Calculated ionisation energy, band gap and electron affinity of films with (111) faces

We calculated the ionisation energy, band gap and electron affinity of 6 films with (111) faces with PBE in GPAW 26.7.0. The results are collected in the table.

| crystal | crystal structure | film | ionisation energy (eV) | band gap (eV) | electron affinity (eV) |
|---|---|---|---|---|---|
| C(111) | diamond | 22.6 Å, H-capped | 3.403 | 2.548 | 0.86 |
| Rb2Se(111) | antifluorite | 9.2 Å | 3.021 | 1.691 | 1.33 |
| Ca2BrF3(111) | – | 13 Å, Br at the surface | 7.513 | 4.308 | 3.21 |
| Ge(111) | diamond | 6.7 Å, H-capped | 4.681 | 0.582 | 4.10 |
| Si(111) | diamond | 12.6 Å, H-capped | 4.783 | 1.007 | 3.78 |
| Cs2PbCl6(111) | Fm-3m | 6.3 Å | 6.947 | 1.665 | 5.28 |

As a tendency, the band gap is smaller for the crystals with a larger electron affinity. The tendency fails for Ca2BrF3(111) and C(111). Although Ca2BrF3(111) has the larger electron affinity, 3.21 eV against 0.86 eV, its band gap of 4.308 eV is larger than the 2.548 eV of C(111). The band gap ranges from 0.582 eV for Ge(111) to 4.308 eV for Ca2BrF3(111).